**On the defect formation energy and outward shift of the neighbours of point defects in crystals that contain indium**

The table that follows gives calculated values of defect formation energy and outward shift of the neighbours for 17 point defects in crystals that contain indium. All calculations were run in VASP 6.6.1 with PBEsol.

| crystal | crystal structure | defect | defect formation energy (eV) | mean outward shift of neighbours (Å) |
|---|---|---|---|---|
| AlInSbAs | R3m | Al-on-In antisite, cell of 28 atoms | -0.229 | -0.134 |
| AgInTe2 | R-3m | Te-on-In antisite, cell of 28 atoms | 0.565 | 0.037 |
| MgZrInC | P-6m2 | In-on-Mg antisite, cell of 32 atoms | 0.827 | 0.024 |
| AlGaIn2N4 | I-4 | In-on-Ga antisite, cell of 32 atoms | 1.444 | 0.159 |
| AlIn3As4 | R3m | As-on-In antisite (site 3 of 3), cell of 32 atoms | 1.536 | -0.014 |
| In4SbAs2P | Pmm2 | Sb vacancy, cell of 31 atoms | 2.010 | -0.281 |
| Sc5InN6 | C2/m | N vacancy (next to 2 In and 4 Sc), cell of 35 atoms | 2.262 | 0.045 |
| ZrTiInC | P-6m2 | In vacancy (next to 6 In and 6 Zr), cell of 31 atoms | 2.605 | -0.005 |
| GaIn2Cu3Se6 | P-4m2 | In vacancy, cell of 23 atoms | 2.764 | -0.194 |
| AlGaInP3 | Cm | P vacancy (next to 1 Al, 1 Ga and 2 In), +1.6% biaxial strain in the (100) plane, cell of 35 atoms | 3.005 | -0.191 |
| AlInP2 | R3m | P vacancy (next to 3 Al and 1 In), cell of 27 atoms | 3.713 | -0.128 |
| AlInCu2O4 | P-3m1 | O vacancy (next to 1 Cu), cell of 31 atoms | 3.720 | -0.248 |
| YSc2In3N6 | P3m1 | In vacancy (site 1 of 3), cell of 35 atoms | 4.856 | 0.158 |
| InBiBr6 | – | Bi vacancy, sheet, cell of 31 atoms | 5.533 | -0.329 |
| AlGaInN3 | Imm2 | In vacancy, cell of 29 atoms | 5.808 | 0.085 |
| Al3In5N8 | Cm | In vacancy (site 3 of 5), cell of 31 atoms | 6.290 | 0.124 |
| ScInN2 | R-3m | Sc vacancy, −2% biaxial strain in the (0001) plane, cell of 27 atoms | 8.907 | 0.161 |

Within this set, the Sc vacancy in ScInN2 shows the largest outward shift of the neighbours and the Bi vacancy in InBiBr6 the smallest. The outward shift of the neighbours gives little indication of the defect formation energy here. Averaged over the 6 crystals that contain nitrogen, the outward shift of the neighbours is 0.122 Å, whereas the others average -0.133 Å.